Table of elastic constant C12, lattice parameter a and Debye temperature, crystals with the fcc structure

The table below lists elastic constant C12, lattice parameter a and Debye temperature for 14 crystals with the fcc structure. All values were calculated with PBEsol in the unnamed plane-wave code.

```
crystal	C12 (GPa)	a (Å)	elastic Debye temperature (K)
Ca	15.52	5.4542	216.52
La	19.43	5.1075	167.62
Zr	83.35	4.4645	259.52
Hf	88.31	4.4202	223.77
Au	166.05	4.0817	146.07
Ti	101.78	4.0565	364.53
Pt	253.35	3.9179	240.71
Re	286.78	3.8804	418.84
Pd	182.94	3.8744	288.20
Tc	251.88	3.8328	498.78
Ir	258.21	3.8312	448.85
Rh	207.93	3.7798	517.39
Ni	185.27	3.4643	518.37
Mn	251.27	3.4601	615.05
```

The elastic constant C12 of Re is the highest in the set (286.78 GPa). The elastic constant C12 of Ca is the lowest (15.52 GPa). In most cases, a larger lattice parameter a goes with a lower elastic constant C12. The trend fails for Re and Ni. Of the two, Re has the larger lattice parameter a, at 3.8804 Å against 3.4643 Å. Yet its elastic constant C12 of 286.78 GPa is higher than the 185.27 GPa of Ni.